Computed minimum optical phonon frequency and density for crystals of three elements

Calculations with MACE-MPA-0 in MACE gave the minimum optical phonon frequency and density of 10 crystals of three elements, which are listed in the table.

```
crystal         min. optical phonon at Γ (cm⁻¹)  density (g/cm³)
HfTiN (Pmn2_1)                             63.1             9.54
FeRuP (Amm2)                               91.1             8.35
Mn2FeSn (Ama2)                             80.5             8.33
Ti3PbO8 (Cmmm)                           −122.0             5.70
Si2Ge3Pb (Cm)                              53.6             5.40
Ga4InAs5 (R3m)                             35.5             5.13
Zn2TeS (P3m1)                              53.4             4.86
MgZr4O8 (R-3m)                            −64.6             4.69
Li5TaS5 (C2/m)                            −86.6             3.08
Li7InO4 (C2/m)                           −204.2             2.41
```

The minimum optical phonon frequency was highest for FeRuP, with 91.1 cm⁻¹, and lowest for Li7InO4, with −204.2 cm⁻¹. The minimum optical phonon frequency mostly rose with the density across the table. Against this, Ti3PbO8 had a higher density than Zn2TeS (5.70 g/cm³ and 4.86 g/cm³), while its minimum optical phonon frequency was lower (−122.0 cm⁻¹ and 53.4 cm⁻¹). The table gave phonon frequencies in which negative values represented imaginary modes. These modes indicated an unstable structure in the form considered.